**Crystals of two elements: minimum direct gaps**

For 14 crystals of two elements, minimum direct gaps were computed with GPAW at the WC level and are collected below. Crystal structures were relaxed beforehand with PBEsol. Unlike the other columns, the mean atomic mass comes from the formula alone.

```json
[
  {"crystal": "SiO2", "structure": "P3_121", "minimum direct gap (eV)": 6.10, "mean atomic mass (u)": 20.0},
  {"crystal": "SiO2", "structure": "Ima2", "minimum direct gap (eV)": 6.05, "mean atomic mass (u)": 20.0},
  {"crystal": "Al2O3", "structure": "C2/m", "minimum direct gap (eV)": 4.86, "mean atomic mass (u)": 20.4},
  {"crystal": "Sc2O3", "structure": "R-3c", "minimum direct gap (eV)": 4.28, "mean atomic mass (u)": 27.6},
  {"crystal": "PbCl2", "structure": "Pnma", "minimum direct gap (eV)": 3.88, "mean atomic mass (u)": 92.7},
  {"crystal": "HfO2", "structure": "fluorite", "minimum direct gap (eV)": 3.67, "mean atomic mass (u)": 70.2},
  {"crystal": "TeO2", "structure": "P4_12_12", "minimum direct gap (eV)": 2.82, "mean atomic mass (u)": 53.2},
  {"crystal": "Ge3N4", "structure": "Fd-3m", "minimum direct gap (eV)": 2.07, "mean atomic mass (u)": 39.1},
  {"crystal": "SnO2", "structure": "P3_221", "minimum direct gap (eV)": 1.76, "mean atomic mass (u)": 50.2},
  {"crystal": "ZnSe", "structure": "wurtzite", "minimum direct gap (eV)": 1.26, "mean atomic mass (u)": 72.2},
  {"crystal": "Sr3P2", "structure": "P-3m1", "minimum direct gap (eV)": 1.09, "mean atomic mass (u)": 65.0},
  {"crystal": "InSe", "structure": "Pnnm", "minimum direct gap (eV)": 0.99, "mean atomic mass (u)": 96.9},
  {"crystal": "FeSe2", "structure": "Pnnm", "minimum direct gap (eV)": 0.93, "mean atomic mass (u)": 71.3},
  {"crystal": "SiSn", "structure": "P6_3mc", "minimum direct gap (eV)": 0.32, "mean atomic mass (u)": 73.4}
]
```

With 6.10 eV, the minimum direct gap of SiO2 (P3_121) is the largest in the set. At the other end, SiSn has 0.32 eV. The data show a tendency for minimum direct gap to be smaller where mean atomic mass is higher. Compared with Sr3P2, PbCl2 has a higher mean atomic mass (92.7 u versus 65.0 u) and yet a larger minimum direct gap (3.88 eV versus 1.09 eV). A further exception is HfO2: its mean atomic mass of 70.2 u is higher than the 50.2 u of SnO2, yet its minimum direct gap of 3.67 eV is larger than that of SnO2 (1.76 eV).